How crystals that contain scandium differ in volume per atom and bulk modulus

Here are 20 crystals that contain scandium, with their volume per atom and bulk modulus as calculated with MACE-MPA-0 using MACE. Of all the numbers in the table, only the mean atomic mass is fixed by the formula instead of calculated.

```
crystal                 volume per atom (Å³)  mean atomic mass (u)  bulk modulus (GPa)
LiScO2 (P-6m2)                         11.77                  21.0                 110
ScPO4 (Cmmm)                            9.72                  23.3                 207
ScTiAl2O6 (R3)                          9.78                  24.3                 184
ScInSi2O7 (C2/c)                       12.17                  29.8                 150
Sc2AlGaN4 (I-4)                        12.82                  30.3                 138
ScAl3In2N6 (P3m1)                      13.02                  36.6                 158
Sc2GaInO6 (P-6m2)                      12.41                  37.0                 162
Mg2Sc6O (Fm-3m)                        21.11                  37.1                  71
YScNb2O8 (P2)                          12.65                  37.3                 122
Y2Sc3N5 (C2/m)                         12.89                  38.3                 190
LuScTi2O6 (P-3m1)                      12.07                  41.2                 178
Sc2Ga5InN8 (P-42m)                     12.88                  41.6                 128
ScInN2 (P4/nmm)                        12.28                  46.9                 165
LaSc2BiO6 (P-3m1)                      15.06                  53.4                 132
ScTaSn2O6 (Amm2)                       14.50                  55.9                  91
La2LuScO6 (Pm)                         16.55                  59.4                  85
Sc2ZrAs2SeS (Pmmm)                     22.04                  63.1                  78
Ba4ScTa2SbO12 (P4/mmm)                 14.99                  63.5                 119
ScHfSi (P6_3/mmc)                      18.54                  83.8                 109
ScInCdSe4 (P222)                       30.72                  84.0                  23
```

Where the bulk modulus is higher, the volume per atom is mostly smaller. The tendency has exceptions, among them Y2Sc3N5 and LiScO2. Although the bulk modulus of Y2Sc3N5 is higher, at 190 GPa against 110 GPa, its volume per atom is larger: 12.89 Å³ against 11.77 Å³.